### Calculated band gaps of crystals that contain copper

With HSE06 in VASP, the band gaps were calculated for 7 crystals that contain copper. The table collects the results. The geometries come from an earlier relaxation with r2SCAN. Of the listed quantities, only the mean atomic mass is not a calculated result, since the formula fixes it.

```json
[
  {"crystal": "VCu3O4", "structure": "I-42m", "band gap (eV)": 1.800, "mean atomic mass (u)": 38.2},
  {"crystal": "CdCu2SnSe2S2", "structure": "C2", "band gap (eV)": 0.913, "mean atomic mass (u)": 72.5},
  {"crystal": "Cu6SiO8", "structure": "F-43m", "band gap (eV)": 1.949, "mean atomic mass (u)": 35.8},
  {"crystal": "Al3InCu2Au2Te8", "structure": "C2", "band gap (eV)": 1.376, "mean atomic mass (u)": 108.6},
  {"crystal": "Na4CuPdF8", "structure": "P-1", "band gap (eV)": 3.437, "mean atomic mass (u)": 29.6},
  {"crystal": "CuCSN", "structure": "P6_3mc", "band gap (eV)": 3.191, "mean atomic mass (u)": 30.4},
  {"crystal": "BaCuO2", "structure": "Cmcm", "band gap (eV)": 0.000, "mean atomic mass (u)": 58.2}
]
```

Of all entries, Na4CuPdF8 has the largest band gap (3.437 eV) and BaCuO2 the smallest (0.000 eV). A higher mean atomic mass usually comes with a smaller band gap in this table, with some exceptions. Not every pair follows this. Al3InCu2Au2Te8 has a higher mean atomic mass than BaCuO2, 108.6 u against 58.2 u, yet its band gap is larger: 1.376 eV against 0.000 eV.